The density of states near the Fermi level, change in volume per atom and distance to the site's neighbours of 8 point defects in crystals that contain nickel were calculated with PBEsol. The program was the unnamed code. The results are in the table.

```
crystal  crystal structure                      defect  DOS within 0.4 eV of the Fermi level (states/eV per atom)  change in volume (%)  mean distance to neighbours (Å)
NiPdGe2             P2_1/m                    6.25% Ga                                                        0.3                  -0.2                             2.59
In3Ni2               P-3m1  Pt-doped, cell of 30 atoms                                                        0.3                   1.4                             2.80
Ni                     fcc  Rh-doped, cell of 27 atoms                                                        1.5                   1.5                             2.48
Ni3Si           Cu3Au type  Pd-doped, cell of 32 atoms                                                        0.6                   1.6                             2.51
AlNi             CsCl type  Mg-doped, cell of 32 atoms                                                        0.4                   2.5                             2.62
ZnBe6Ni               R-3m  Ga-doped, cell of 32 atoms                                                        0.2                   3.3                             2.53
FeNi3           Cu3Au type  Bi-doped, cell of 32 atoms                                                        1.0                   4.0                             2.62
NiSi2             fluorite  Pb-doped, cell of 48 atoms                                                        0.4                   5.0                             2.70
```

Sort the crystals by distance to the site's neighbours. The change in volume per atom then rises and falls without a clear trend. Pb-doped NiSi2 has the largest change in volume per atom in the table, 5.0 %. The smallest change in volume per atom belongs to NiPdGe2 with 6.25% Ga, with -0.2 %.